I have now computed distance to the site's neighbours, change in volume per atom and substitution energy for 17 point defects in crystals that contain antimony with MACE-MPA-0, running MACE, and the results are collected in the following table.

```
crystal      crystal structure                      defect  mean distance to neighbours (Å)  change in volume (%)  substitution energy (eV)
AlInSbN                    R3m  Si-doped, cell of 28 atoms                            2.413                   3.7                      0.72
GaSb               zinc blende   S-doped, cell of 32 atoms                            2.532                  −1.6                     −0.26
Al3InSb4                 P-43m  As-doped, cell of 32 atoms                            2.572                  −1.4                     −0.34
In4SbP3                  P-43m  Si-doped, cell of 32 atoms                            2.578                  −1.6                      0.53
AlGa3In2Sb6               P3m1   S-doped, cell of 36 atoms                            2.587                  −1.2                     −0.30
FeSb3                     Im-3  Sn-doped, cell of 32 atoms                            2.603                   0.1                      0.27
ZrCoSb            half-Heusler   S-doped, cell of 24 atoms                            2.604                  −1.9                      0.67
Ga3Sb2As                    Pm  Ge-doped, cell of 24 atoms                            2.684                   0.2                      0.75
Al6SbAs5                  P3m1  Te-doped, cell of 48 atoms                            2.698                   0.8                      0.38
Sr2ZnSb2                  Ibam  Sn-doped, cell of 30 atoms                            2.768                   0.0                      1.01
InSb               zinc blende  Sc-doped, cell of 32 atoms                            2.829                   0.2                     −0.35
AlSb                  wurtzite  Sn-doped, cell of 36 atoms                            2.841                   0.9                      0.53
Al2GaInSb4                  Cm  Sn-doped, cell of 32 atoms                            2.868                   1.2                      0.56
BaZnSbF                 P4/nmm  In-doped, cell of 32 atoms                            2.899                   1.0                     −0.08
Nb6BiSb                   Pm-3  Cd-doped, cell of 32 atoms                            3.006                   0.2                      1.89
Sn2SbCl                   R-3m  Br-doped, cell of 28 atoms                            3.245                   1.2                      0.18
SbAsTe2Se                   C2  Br-doped, cell of 30 atoms                            3.334                   4.5                     −0.32
```

As far as these results go, there is no clear link between distance to the site's neighbours and substitution energy. I compared S-doped AlGa3In2Sb6 and S-doped ZrCoSb, whose distance to the site's neighbours is almost the same at 2.587 Å and 2.604 Å. Their substitution energy, however, is clearly different, −0.30 eV for the first and 0.67 eV for the second. Cd-doped Nb6BiSb comes out with the highest substitution energy in the table, 1.89 eV, while the lowest substitution energy, −0.35 eV, belongs to Sc-doped InSb. Each defect here is neutral, and its energy assumes that atoms are exchanged with the pure elements.